Collected here are the elastic constant C11 and elastic constant C33 of 19 crystals that contain selenium, as obtained from PBEsol calculations in VASP 6.6.1.

```json
[
  {"crystal": "ZnBe3SeS3", "structure": "R3m", "C11 (GPa)": 155.39, "C33 (GPa)": 188},
  {"crystal": "Mg3Zn2Se5", "structure": "I4/mmm", "C11 (GPa)": 130.84, "C33 (GPa)": 130},
  {"crystal": "TaNbSe8", "structure": "P422", "C11 (GPa)": 123.75, "C33 (GPa)": 137},
  {"crystal": "AlInSe3", "structure": "R3c", "C11 (GPa)": 119.90, "C33 (GPa)": 111},
  {"crystal": "Sr2CdSe2F2", "structure": "P-4m2", "C11 (GPa)": 105.83, "C33 (GPa)": 76},
  {"crystal": "BeCdSeS", "structure": "R3m", "C11 (GPa)": 98.82, "C33 (GPa)": 144},
  {"crystal": "NaInSe2", "structure": "R-3m", "C11 (GPa)": 88.20, "C33 (GPa)": 61},
  {"crystal": "Zn2HgTeSe2", "structure": "P3m1", "C11 (GPa)": 84.59, "C33 (GPa)": 98},
  {"crystal": "In2AgAsSe2", "structure": "I-4m2", "C11 (GPa)": 84.48, "C33 (GPa)": 68},
  {"crystal": "CdSn2Te2Se", "structure": "P3m1", "C11 (GPa)": 81.53, "C33 (GPa)": 68},
  {"crystal": "Cd5TeSe2S2", "structure": "I-4m2", "C11 (GPa)": 80.39, "C33 (GPa)": 63},
  {"crystal": "Zn2TeSe", "structure": "I-42d", "C11 (GPa)": 79.64, "C33 (GPa)": 79},
  {"crystal": "Cd4Se3S", "structure": "P3m1", "C11 (GPa)": 75.48, "C33 (GPa)": 85},
  {"crystal": "Hg5TeSeS3", "structure": "R3m", "C11 (GPa)": 72.34, "C33 (GPa)": 85},
  {"crystal": "Cd2TeSe", "structure": "P3m1", "C11 (GPa)": 65.90, "C33 (GPa)": 76},
  {"crystal": "CdHgTeSe", "structure": "P3m1", "C11 (GPa)": 63.75, "C33 (GPa)": 77},
  {"crystal": "CaSe3C", "structure": "R-3c", "C11 (GPa)": 57.31, "C33 (GPa)": 30},
  {"crystal": "CaLi4Se2I2", "structure": "P4/mmm", "C11 (GPa)": 40.18, "C33 (GPa)": 36},
  {"crystal": "K4SrSe2I2", "structure": "P4/mmm", "C11 (GPa)": 15.03, "C33 (GPa)": 15}
]
```

A tendency can be seen for the elastic constant C33 to be higher in crystals whose elastic constant C11 is higher. NaInSe2 and Hg5TeSeS3 run against this tendency: the elastic constant C11 of NaInSe2 is higher (88.20 GPa against 72.34 GPa), yet its elastic constant C33 is lower (61 GPa against 85 GPa). Another counterexample is provided by Cd5TeSe2S2 and CdHgTeSe. With 80.39 GPa, Cd5TeSe2S2 has a higher elastic constant C11 than CdHgTeSe, which has 63.75 GPa, but the elastic constant C33 of Cd5TeSe2S2, 63 GPa, is lower than that of CdHgTeSe, 77 GPa. Calculations of this kind do not show whether all of these crystals can be made, and some of them exist only on paper.